The surface energy and mean nearest-neighbour distance of films that contain phosphorus

Using UPET and the PET-OMat-S+D3(BJ) method, we computed the surface energy and mean nearest-neighbour distance for 12 films that contain phosphorus, and the table gathers them in one place.

| crystal | crystal structure | film | surface energy (J/m²) | mean nearest-neighbour distance (Å) |
|---|---|---|---|---|
| In2SbP(11-20) | P3m1 | 8.9 Å | 0.49 | 2.617 |
| CdSnSbP(11-20) | R3m | 4.4 Å | 0.55 | 2.558 |
| In5SbP4(11-20) | R3m | 8.5 Å | 0.67 | 2.574 |
| InBSbP(11-20) | P3m1 | 3.9 Å | 0.69 | 2.130 |
| In2AsP(11-20) | R3m | 6.4 Å | 0.74 | 2.574 |
| Al5Sb2P3(100) | I-4m2 | 4.1 Å | 0.77 | 2.374 |
| GaPO4(100) | I-4 | 7.5 Å | 0.98 | 1.595 |
| Ga2AsP(001) | C2/m | 20.0 Å | 1.00 | 2.385 |
| Sr3P2(10-10) | P-3m1 | 4.4 Å | 1.13 | 2.935 |
| Ga2In3P5(100) | C2 | 9.0 Å | 1.17 | 2.436 |
| LiMgP(10-10) | P-62m | 17.0 Å | 1.35 | 2.496 |
| TaNbP2(100) | Imm2 | 9.9 Å | 3.35 | 2.483 |

The surface energy does not appear to follow the mean nearest-neighbour distance in any clear way for this set of crystals. Of all the crystals in the table, Sr3P2(10-10) has the largest mean nearest-neighbour distance, at 2.935 Å, and GaPO4(100) has the smallest, at 1.595 Å. LiMgP(10-10) and TaNbP2(100) are a near match in mean nearest-neighbour distance (2.496 Å and 2.483 Å) but not in surface energy, which is 1.35 J/m² for LiMgP(10-10) and 3.35 J/m² for TaNbP2(100).